The table below holds 17 crystals that contain gallium. Its columns give the maximum zone-centre phonon frequency without LO shift, longitudinal speed of sound and formation energy. The values come from calculations with MACE-MPA-0 in MACE 0.3.16.

| crystal | max. phonon at Γ, no LO shift (cm⁻¹) | longitudinal speed of sound (km/s) | formation energy (eV/atom) |
|---|---|---|---|
| YAl2GaO6 (R32) | 746.36 | 7.75 | -2.8878 |
| GdGaO3 (cubic perovskite) | 682.73 | 6.15 | -2.6091 |
| Y6ScGaN8 (P2/m) | 568.10 | 6.80 | -1.4829 |
| YAl2GaN4 (Cm) | 690.10 | 7.16 | -1.0757 |
| Sc3Ga2InN6 (Cm) | 589.10 | 7.51 | -0.9390 |
| Al2GaBN4 (Pmm2) | 953.53 | 9.44 | -0.9381 |
| AlGaB2N4 (Cm) | 953.92 | 9.62 | -0.7604 |
| GaN (zinc blende) | 498.41 | 6.90 | -0.5227 |
| GaRh5P (P4/mmm) | 316.33 | 5.66 | -0.4127 |
| Ga4Te2SeS (Pm) | 304.36 | 3.35 | -0.4110 |
| AlGa2In2P5 (R3m) | 420.94 | 5.62 | -0.3563 |
| Ga5SbAs2P2 (R3m) | 347.93 | 4.74 | -0.3059 |
| GaRu (CsCl type) | 178.77 | 5.49 | -0.3009 |
| GaIn3P4 (P-43m) | 320.24 | 5.03 | -0.2678 |
| Ga6Sb5As (Cm) | 221.10 | 3.97 | -0.1791 |
| GaInSb2 (R3m) | 194.43 | 3.67 | -0.1265 |
| GaIn5As3N3 (Cm) | 444.21 | 4.20 | 0.0035 |

A higher maximum zone-centre phonon frequency without LO shift usually means a higher longitudinal speed of sound in this table. The link is a tendency, not an exact one. Compare GaIn5As3N3 with GaRh5P. The maximum zone-centre phonon frequency without LO shift of GaIn5As3N3 is higher, 444.21 cm⁻¹ against 316.33 cm⁻¹. But the longitudinal speed of sound of GaIn5As3N3 is lower, 4.20 km/s against 5.66 km/s. Among the crystals that contain aluminium, 5 in all, the mean longitudinal speed of sound is 7.92 km/s. Among the remaining ones it is 5.29 km/s. The longitudinal speed of sound is highest for AlGaB2N4 (9.62 km/s). It is lowest for Ga4Te2SeS (3.35 km/s).